**Computed band gap, effective hole mass and effective electron mass of crystals that contain gallium**

Calculations with rSCAN in VASP supplied the band gap, effective hole mass and effective electron mass shown for the 7 crystals that contain gallium in this table. Before these calculations, each structure was relaxed with r2SCAN. Mean atomic masses are listed for reference. They follow from the formulas rather than from the calculations.

| crystal | band gap (eV) | mean atomic mass (u) | hole mass (mₑ) | electron mass (mₑ) |
|---|---|---|---|---|
| GaPO4 (Pnma) | 4.58 | 27.45 | 1.865 | 0.4 |
| YSc4GaN6 (Cm) | 0.69 | 35.21 | 0.403 | 0.3 |
| Al5GaP4N2 (Cm) | 0.59 | 29.71 | 0.631 | 0.2 |
| Al2Ga2InN5 (R3m) | 1.37 | 37.83 | 0.677 | 0.2 |
| AlGaIn6N8 (P3m1) | 0.69 | 56.11 | 0.256 | 0.1 |
| Ga5As3P2 (Imm2) | 1.41 | 63.53 | 0.191 | 0.1 |
| Ga2In2AsP3 (R3m) | 0.62 | 67.12 | 0.177 | 0.1 |

The largest effective hole mass in the set belongs to GaPO4 (1.865 mₑ), and the smallest belongs to Ga2In2AsP3 (0.177 mₑ). On the whole, the mean atomic mass runs against the effective hole mass. Where the effective hole mass is larger, the mean atomic mass is usually lower. Compare Al2Ga2InN5 with YSc4GaN6. The former has the larger effective hole mass, 0.677 mₑ against 0.403 mₑ, but its mean atomic mass is higher, 37.83 u against 35.21 u.